This table gives 13 films that contain tin with their electron affinity, ionisation energy and band gap, calculated in GPAW with PBE. Geometries come from an earlier relaxation with PBEsol.

| crystal | crystal structure | film | electron affinity (eV) | ionisation energy (eV) | band gap (eV) |
|---|---|---|---|---|---|
| SiGeSn(001) | C2/m | 16.0 Å, H-capped | 3.8 | 4.44 | 0.65 |
| GeSnSeS(110) | Pmc2_1 | 11.7 Å | 3.9 | 4.75 | 0.84 |
| Sn2TeS(010) | Cm | 6.4 Å | 4.1 | 4.24 | 0.17 |
| BeSnP2(110) | I-42d | 5.7 Å | 5.0 | 5.18 | 0.21 |
| SiGeSn2O8(010) | Cmm2 | 9.6 Å | 6.3 | 7.11 | 0.80 |
| Zr3Sn2O10(001) | – | 8 Å, Sn at the surface | 4.5 | 6.05 | 1.53 |
| BaSnS2(010) | P2_1/c | 6.0 Å | 1.9 | 3.87 | 1.99 |
| Sn2PbTe2Se(11-20) | P3m1 | 4.4 Å | 3.4 | 4.47 | 1.07 |
| HfSnS4(110) | Imma | 5.1 Å | 4.8 | 5.96 | 1.15 |
| NaSnS2(11-20) | R-3m | 7.7 Å | 3.7 | 4.87 | 1.18 |
| Si2GeSn(11-20) | P3m1 | 4.0 Å, H-capped | 2.7 | 5.33 | 2.65 |
| LiZnSnAs2(11-20) | – | 8 Å, Zn at the surface | 4.3 | 4.54 | 0.22 |
| ZnCdSnO4(010) | – | 10 Å, Zn at the surface | 5.7 | 6.79 | 1.05 |

SiGeSn2O8(010) has the highest ionisation energy at 7.11 eV. BaSnS2(010) has the lowest ionisation energy at 3.87 eV. A larger electron affinity generally goes with a higher ionisation energy here, though not in every case. Sn2TeS(010) and Si2GeSn(11-20) go against this: Sn2TeS(010) has the larger electron affinity (4.1 eV against 2.7 eV) but the lower ionisation energy (4.24 eV against 5.33 eV). Mean ionisation energy: 6.65 eV for the 3 crystals that contain oxygen, 4.76 eV for the others.